### Calculated density and volume per atom of crystals that contain iodine

We calculated the density and volume per atom of 6 crystals that contain iodine with PBEsol+D4, using GPAW. The values are collected below. The column for mean atomic mass is taken from the formula of each crystal rather than calculated.

```
crystal,structure,density (g/cm³),mean atomic mass (u),volume per atom (Å³)
CuI,zinc blende,6.1,95.22,26.01
GeI2,CdI2 type,5.5,108.81,33.13
TlI,CsCl type,7.3,165.64,37.75
KI,rock salt,3.3,83.00,41.49
CsI,CsCl type,4.9,129.91,44.42
CsSnI3,cubic perovskite,4.7,126.46,44.62
```

- The density and the volume per atom tend to move in opposite directions: where the density is higher, the volume per atom is usually smaller.
- Compare TlI and CuI: the density of TlI is higher (7.3 g/cm³ against 6.1 g/cm³), while its volume per atom of 37.75 Å³ is larger than the 26.01 Å³ of CuI.
- The higher density of TlI comes from its heavier atoms. Their mean mass is 165.64 u, compared with 95.22 u for CuI, and this outweighs the larger volume per atom of TlI.
- The density is highest for TlI and lowest for KI, with values of 7.3 g/cm³ and 3.3 g/cm³.